Computed longitudinal speed of sound, linear thermal expansion coefficient at 300 K and formation energy of crystals of space group P-3m1 that contain gold

This table collects longitudinal speed of sound, linear thermal expansion coefficient at 300 K and formation energy for 9 crystals of space group P-3m1 that contain gold, each calculated with PET-OMAD-S in UPET.

| crystal | longitudinal speed of sound (km/s) | linear thermal expansion at 300 K (×10⁻⁶/K) | formation energy (eV/atom) |
|---|---|---|---|
| KAu3Se2 | 1.714 | 34.7 | -0.3378 |
| CsAu3Se2 | 1.472 | 27.3 | -0.3868 |
| InAg2Au | 3.453 | 21.5 | 0.0171 |
| InAuPd2 | 3.811 | 15.3 | -0.2210 |
| Sc3Au2Pt | 4.009 | 14.6 | -0.9504 |
| Y3CuAu2 | 3.723 | 13.6 | -0.6504 |
| Y3Cu2Au | 3.961 | 13.4 | -0.4380 |
| Sc3AuRh2 | 4.480 | 12.7 | -0.9037 |
| Sc3Au2Rh | 4.229 | 11.8 | -0.8548 |

The longitudinal speed of sound is highest for Sc3AuRh2 and lowest for CsAu3Se2, at 4.480 km/s and 1.472 km/s respectively. As a rule, the entries with a larger linear thermal expansion coefficient at 300 K are those with a lower longitudinal speed of sound. Compare KAu3Se2 with CsAu3Se2. KAu3Se2 has the larger linear thermal expansion coefficient at 300 K, 34.7 ×10⁻⁶/K against 27.3 ×10⁻⁶/K, and still its longitudinal speed of sound of 1.714 km/s is higher than the 1.472 km/s of CsAu3Se2. For the 3 entries that contain scandium, the mean longitudinal speed of sound comes to 4.239 km/s, while the rest come to 3.022 km/s.